## A table of maximum atomic spin moment and gap between filled and empty levels for point defects in crystals that contain gallium

Here we look at 10 point defects in crystals that contain gallium. For each of them the table gives the maximum atomic spin moment and gap between filled and empty levels, calculated with r2SCAN+rVV10 in VASP. The crystal structures were relaxed beforehand with PBE, a different method from the one used for these values.

```
crystal     crystal structure                                      defect  max. spin moment of an atom (μB)  gap between filled and empty levels (eV)
GaInN2                   P3m1  In vacancy (site 2 of 3), cell of 35 atoms                               0.6                                      0.07
Al3GaO6                   R-3  Al vacancy (site 2 of 2), cell of 39 atoms                               0.5                                      0.20
Al3GaInN5                 R3m                  Pb-doped, cell of 40 atoms                               0.3                                      0.00
GaS                         –   S-on-Ga antisite, sheet, cell of 36 atoms                               0.4                                      0.32
ScAl2Ga3N6                 Cm  Ga vacancy (site 3 of 3), cell of 35 atoms                               0.5                                      0.13
Al5GaN6                  P31m   N vacancy (site 3 of 3), cell of 35 atoms                               0.2                                      0.54
AlGaB4N6                 P3m1                                    6.25% Si                               0.1                                      0.68
Al4GaInN6                  Cm   N vacancy (site 5 of 6), cell of 35 atoms                               0.1                                      0.00
GaAlN2                   P3m1                Ga vacancy, cell of 35 atoms                               0.5                                      0.37
GaAl3N4                Pmc2_1            H interstitial, cell of 33 atoms                               0.3                                      0.12
```

The gap between filled and empty levels and the maximum atomic spin moment seem to vary independently of each other in this table. The mean gap between filled and empty levels is 0.02 eV for the 3 crystals that contain indium, and 0.34 eV for those that do not.